Table of volume per atom, Fermi velocity and density of states near the Fermi level for crystals that contain ruthenium

The table lists volume per atom, Fermi velocity and density of states near the Fermi level for 10 crystals that contain ruthenium, calculated with PBE in CP2K. The mean atomic mass needs no calculation, since the formula already fixes it.

| crystal | structure | volume per atom (Å³) | mean atomic mass (u) | mean Fermi velocity (×10⁵ m/s) | DOS within 0.2 eV of the Fermi level (states/eV per atom) |
|---|---|---|---|---|---|
| TiTaCuRu | P4mm | 15.083 | 98.4 | 2.85 | 0.565 |
| NiCuRu2 | P3m1 | 12.975 | 81.1 | 3.08 | 1.124 |
| Co2RuMo | P4/mmm | 12.486 | 78.7 | 3.18 | 0.893 |
| LiCrRu2 | Heusler | 12.435 | 65.3 | 3.46 | 0.820 |
| CuRu | WC type | 13.296 | 82.3 | 3.56 | 1.287 |
| CuRu | P4/mmm | 13.244 | 82.3 | 3.56 | 1.474 |
| CoRu2W | P4/mmm | 13.534 | 111.2 | 3.93 | 0.866 |
| NiRu | CsCl type | 12.458 | 79.9 | 4.11 | 1.203 |
| RhRu2 | CdI2 type | 13.967 | 101.7 | 5.24 | 1.086 |
| RuRe | P-3m1 | 14.396 | 143.6 | 5.45 | 0.795 |

In most pairs, the crystal with the higher mean atomic mass also has the larger volume per atom. CoRu2W and TiTaCuRu go against this. The mean atomic mass is 111.2 u for CoRu2W and 98.4 u for TiTaCuRu, while the volume per atom is 13.534 Å³ for CoRu2W and 15.083 Å³ for TiTaCuRu, so CoRu2W has the smaller volume per atom despite its higher mean atomic mass. TiTaCuRu tops the table in volume per atom with 15.083 Å³, while LiCrRu2 comes last with 12.435 Å³.